The shear modulus, transverse speed of sound, minimum optical phonon frequency and mean nearest-neighbour distance of 10 crystals that contain germanium are given in the table below. None of these values is measured: each was calculated with PET-OMAD-S in UPET 0.3.1.

```
crystal         structure  shear modulus (GPa)  transverse speed of sound (km/s)  min. optical phonon at Γ (cm⁻¹)  mean nearest-neighbour distance (Å)
Mg2SiGeN4            P2_1                91.47                              4.90                            179.1                               1.8539
CaGaGeH              P3m1                33.43                              2.73                            143.4                               2.0803
Hf2Si4Ge3C3          P3m1                30.54                              2.29                             34.9                               2.1202
Re2SiGe              P2_1                97.85                              2.64                             91.0                               2.4270
Ga13Ge2              R-3m                18.29                              1.91                             33.6                               2.4278
SiGe4Sn              P3m1                32.21                              2.53                             40.9                               2.4594
Ge11Sn                 Cm                35.38                              2.57                             40.3                               2.4664
Ti3VSi2Ge2             Pm                82.03                              3.82                            141.5                               2.4867
HfPtGe       half-Heusler                58.55                              2.12                            169.4                               2.6436
GeSn2Pb                Pm                15.72                              1.56                             12.0                               2.7041
```

Crystals whose transverse speed of sound is higher mostly turn out to have a higher shear modulus as well. CaGaGeH and HfPtGe are a case where the tendency fails, since CaGaGeH has the higher transverse speed of sound (2.73 km/s compared with 2.12 km/s) but a shear modulus that is lower (33.43 GPa compared with 58.55 GPa). Another case that does not fit is Ti3VSi2Ge2 against Re2SiGe. Although Ti3VSi2Ge2 has the higher transverse speed of sound, at 3.82 km/s rather than 2.64 km/s, its shear modulus of 82.03 GPa is lower than the 97.85 GPa calculated for Re2SiGe. The transverse speed of sound is highest for Mg2SiGeN4, at 4.90 km/s, and lowest for GeSn2Pb, at 1.56 km/s.